## Calculated values of minimum direct gap, electron affinity and ionisation energy for films with (110) faces

The minimum direct gap, electron affinity and ionisation energy of 15 films with (110) faces were computed at the PBEsol level with VASP. The table below gives the results.

| crystal | crystal structure | film | minimum direct gap (eV) | electron affinity (eV) | ionisation energy (eV) |
|---|---|---|---|---|---|
| TaBO4(110) | I4_1/amd | 4.4 Å | 3.007 | 4.980 | 7.93 |
| MgSiN2(110) | – | 10 Å, Mg at the surface | 2.819 | 2.731 | 5.36 |
| V2Cd2O7(110) | C2/m | 10.9 Å | 2.714 | 4.641 | 7.24 |
| ZnS(110) | zinc blende | 5.7 Å | 2.478 | 3.689 | 5.98 |
| Ba2YNbO6(110) | – | 9 Å, O at the surface | 2.391 | 2.960 | 5.35 |
| MgV2O6(110) | C2/m | 13.0 Å | 2.241 | 5.281 | 7.49 |
| LiTeH(110) | Pmc2_1 | 11.2 Å | 2.207 | 2.769 | 4.98 |
| SnO2(110) | I4_1/amd | 5.7 Å | 2.017 | 5.249 | 7.24 |
| CsKSe(110) | half-Heusler | 14.2 Å | 1.748 | 1.720 | 3.37 |
| SiGe(110) | C2/c | 9.9 Å, H-capped | 1.635 | 3.465 | 4.73 |
| Si3Ge(110) | Cmcm | 6.3 Å, H-capped | 1.319 | 3.510 | 4.79 |
| BP(110) | zinc blende | 8.0 Å | 1.092 | 5.218 | 5.67 |
| Ga2InN3(110) | Cmc2_1 | 9.9 Å | 1.055 | 4.473 | 5.51 |
| Sn7Se5S2(110) | C2/m | 8.1 Å | 0.844 | 4.148 | 4.77 |
| PtSnS4(110) | Imma | 10.2 Å | 0.612 | 5.245 | 5.84 |

Across the table, the electron affinity ranged from 1.720 eV for CsKSe(110) to 5.281 eV for MgV2O6(110). A larger electron affinity tended to go with a higher ionisation energy. An exception appeared between Sn7Se5S2(110) and MgSiN2(110). The electron affinity was 4.148 eV for Sn7Se5S2(110) and 2.731 eV for MgSiN2(110), but the ionisation energy was 4.77 eV and 5.36 eV, so the ionisation energy of Sn7Se5S2(110) was lower. The mean electron affinity was 4.881 eV for the 3 crystals that contain tin and 3.786 eV for all other entries.